Results for point defects in crystals that contain titanium: maximum atomic spin moment, distance to the site's neighbours and maximum gap near the Fermi level

For 6 point defects in crystals that contain titanium, we calculated maximum atomic spin moment, distance to the site's neighbours and maximum gap near the Fermi level with PBE as implemented in VASP, and the results are collected below.

| crystal | crystal structure | defect | max. spin moment of an atom (μB) | mean distance to neighbours (Å) | max. gap near the Fermi level (eV) |
|---|---|---|---|---|---|
| TiSiC2 | P3m1 | P-doped, cell of 36 atoms | 0.1 | 2.3395 | 0.646 |
| TiO2 | C2 | 25% Al | 0.4 | 1.7657 | 3.175 |
| SrTi2PbO6 | Pmm2 | 16.7% N | 0.5 | 1.9731 | 0.853 |
| TiSiO4 | C2 | 6.25% N, +0.5% biaxial strain in the (110) plane | 0.5 | 1.7976 | 2.588 |
| SrTiO3 | cubic perovskite | 25% V | 0.7 | 1.9346 | 1.245 |
| TiPtSi | half-Heusler | 12.5% Mn | 3.4 | 2.5544 | 0.258 |

At one end of the maximum gap near the Fermi level range we find TiO2 with 25% Al with 3.175 eV, and at the other end TiPtSi with 12.5% Mn with 0.258 eV. The order by distance to the site's neighbours is the order by maximum gap near the Fermi level reversed, for all entries.